For this part of the report, 7 films that contain antimony were calculated with PBE in CP2K, and their net spin moment per atom and density of states near the Fermi level are given in the table. The atomic positions and cell shapes came from an earlier relaxation with PBEsol.

```json
[
  {"crystal": "MnCoSb4(110)", "crystal structure": "P2/m", "film": "5.7 Å", "net moment per atom (μB)": 0.135, "DOS within 0.2 eV of the Fermi level (states/eV per atom)": 0.43},
  {"crystal": "TiCrSb2(11-20)", "crystal structure": "P-3m1", "film": "8.1 Å", "net moment per atom (μB)": 0.764, "DOS within 0.2 eV of the Fermi level (states/eV per atom)": 0.61},
  {"crystal": "CrPtSb2(10-10)", "crystal structure": "P-3m1", "film": "3.6 Å", "net moment per atom (μB)": 1.052, "DOS within 0.2 eV of the Fermi level (states/eV per atom)": 0.57},
  {"crystal": "CrSb2(001)", "crystal structure": "Pnnm", "film": "7.8 Å", "net moment per atom (μB)": 1.081, "DOS within 0.2 eV of the Fermi level (states/eV per atom)": 0.54},
  {"crystal": "MnPtSb(110)", "crystal structure": "half-Heusler", "film": "8.7 Å", "net moment per atom (μB)": 1.345, "DOS within 0.2 eV of the Fermi level (states/eV per atom)": 0.36},
  {"crystal": "CrSb(10-10)", "crystal structure": "NiAs type", "film": "13.7 Å", "net moment per atom (μB)": 1.424, "DOS within 0.2 eV of the Fermi level (states/eV per atom)": 0.47},
  {"crystal": "Mn2Sb(100)", "crystal structure": "P4/nmm", "film": "7.7 Å", "net moment per atom (μB)": 2.058, "DOS within 0.2 eV of the Fermi level (states/eV per atom)": 0.91}
]
```

Within this set of crystals, net spin moment per atom and density of states near the Fermi level showed no clear connection. Mn2Sb(100) had the largest net spin moment per atom of all the crystals, 2.058 μB, whereas the net spin moment per atom of MnCoSb4(110) was the smallest, 0.135 μB.